Mean nearest-neighbour distance, effective electron mass and formation energy of crystals of space group I-42m

Using CP2K 2026.2 with LDA, we computed the mean nearest-neighbour distance, effective electron mass and formation energy of 13 crystals of space group I-42m, and the table reports the results.

\begin{tabular}{lrrr}
\hline
crystal & mean nearest-neighbour distance (Å) & electron mass (mₑ) & formation energy (eV/atom) \\
\hline
LaYSc2O6 & 2.099 & 0.86 & -3.793 \\
KLaTi2O6 & 2.062 & 0.92 & -3.385 \\
Ti2InAgO6 & 2.013 & 0.40 & -2.372 \\
RbLaSn2O6 & 2.158 & 0.32 & -2.280 \\
Mg2ZnCdS4 & 2.366 & 0.19 & -1.113 \\
Zn2AlAgS4 & 2.287 & 0.18 & -0.902 \\
Mg2AlAgSe4 & 2.453 & 0.15 & -0.880 \\
Mg2GaAgSe4 & 2.466 & 0.12 & -0.779 \\
Zn2GaAgS4 & 2.303 & 0.14 & -0.774 \\
GaCd2AgS4 & 2.360 & 0.10 & -0.639 \\
MgCd2HgSe4 & 2.586 & 0.05 & -0.599 \\
Al2CuAgTe4 & 2.580 & 0.10 & -0.306 \\
ZnGa2SiAs4 & 2.383 & 0.05 & -0.251 \\
\hline
\end{tabular}

Crystals with a higher formation energy tend to have a smaller effective electron mass, although the trend is not strict. An example that departs from the trend is KLaTi2O6. Its formation energy of −3.385 eV/atom lies above the −3.793 eV/atom of LaYSc2O6, yet its effective electron mass is larger: 0.92 mₑ against 0.86 mₑ.